### Calculated density of states near the Fermi level and volume per atom for crystals that contain sulfur

Calculations with r2SCAN+rVV10 in VASP 6.6.1 provide the density of states near the Fermi level and volume per atom of 11 crystals that contain sulfur, which are given in the table below.

```
crystal   structure  DOS within 0.2 eV of the Fermi level (states/eV per atom)  volume per atom (Å³)
Ga2Ge2S5      P-3m1                                                       0.10                 18.98
GeS       NiAs type                                                       0.12                 19.96
SnS       NiAs type                                                       0.16                 24.43
WSnS4          P3m1                                                       0.22                 20.65
ReSnS4        P-6m2                                                       0.33                 20.27
WPbSe2S2       P3m1                                                       0.33                 22.73
MoS2         P6_3mc                                                       0.39                 17.81
Ni3S2           R32                                                       0.39                 12.98
ReMoS4           Pm                                                       0.50                 17.89
NbSnSeS3       P3m1                                                       0.54                 21.73
TaTeS         P-6m2                                                       1.01                 23.10
```

Knowing the density of states near the Fermi level of a crystal in this table does not allow a reliable estimate of its volume per atom. Of the crystals listed, TaTeS has the highest density of states near the Fermi level, 1.01 states/eV per atom, and Ga2Ge2S5 the lowest, 0.10 states/eV per atom.